## Crystals that contain oxygen: density and transverse speed of sound

We calculated the density and transverse speed of sound of 13 crystals that contain oxygen. The method was MACE-MPA-0. The program was MACE. The results are collected in the table below.

| crystal | structure | density (g/cm³) | transverse speed of sound (km/s) |
|---|---|---|---|
| Ce2LuYO6 | Pm | 7.376 | 1.868 |
| Ba3ZrPb2O9 | P4/mmm | 7.296 | 2.903 |
| CdCoO2 | P4/mmm | 6.969 | 3.191 |
| CuSnO3 | Pca2_1 | 6.775 | 2.942 |
| La3TiAl2O9 | P4/mmm | 6.369 | 4.154 |
| MgZnCdO3 | C2/m | 6.167 | 2.918 |
| MnGeO3 | R3c | 5.511 | 3.662 |
| La3ZnO4 | P-43m | 4.961 | 1.406 |
| CaGeO3 | cubic perovskite | 4.914 | 4.866 |
| HfSi2O6 | C2/c | 4.708 | 3.404 |
| CaZn2O3 | I-4m2 | 4.304 | 2.450 |
| Cs3Rb3Br2O2 | Fmmm | 3.793 | 1.681 |
| Al4B2O | Cm | 2.350 | 3.505 |

Which crystal has the highest density? The answer is Ce2LuYO6, with 7.376 g/cm³. The lowest density is found for Al4B2O, with 2.350 g/cm³. Sorting the crystals by transverse speed of sound does not sort them by density. No clear link between the two appears here.